## Table of formation energy, density and lattice parameter a for crystals of space group Cmme that contain copper

For 8 crystals of space group Cmme that contain copper I calculated the formation energy, density and lattice parameter a with r2SCAN in the unnamed code. The results are in the table that follows.

| crystal | formation energy (eV/atom) | density (g/cm³) | a (Å) |
|---|---|---|---|
| Al4CuAg | -0.020 | 4.8 | 5.0858 |
| Al2CoCu | -0.364 | 6.0 | 4.9696 |
| InCuO | -0.541 | 6.0 | 5.8640 |
| InCu3O2 | -0.483 | 6.2 | 5.8816 |
| Al4CuAu | -0.145 | 6.4 | 5.1514 |
| CuAgO | -0.356 | 6.9 | 5.9906 |
| Al2CuRu | -0.537 | 6.9 | 5.0704 |
| Al2CuIr | -0.724 | 9.7 | 5.0691 |

- The lattice parameter a ranges from 4.9696 Å for Al2CoCu to 5.9906 Å for CuAgO.
- Formation energy and lattice parameter a do not appear to be related in any obvious way here.
- Taking only the 3 crystals that contain oxygen, I get a mean lattice parameter a of 5.9121 Å, compared with 5.0693 Å for all other entries.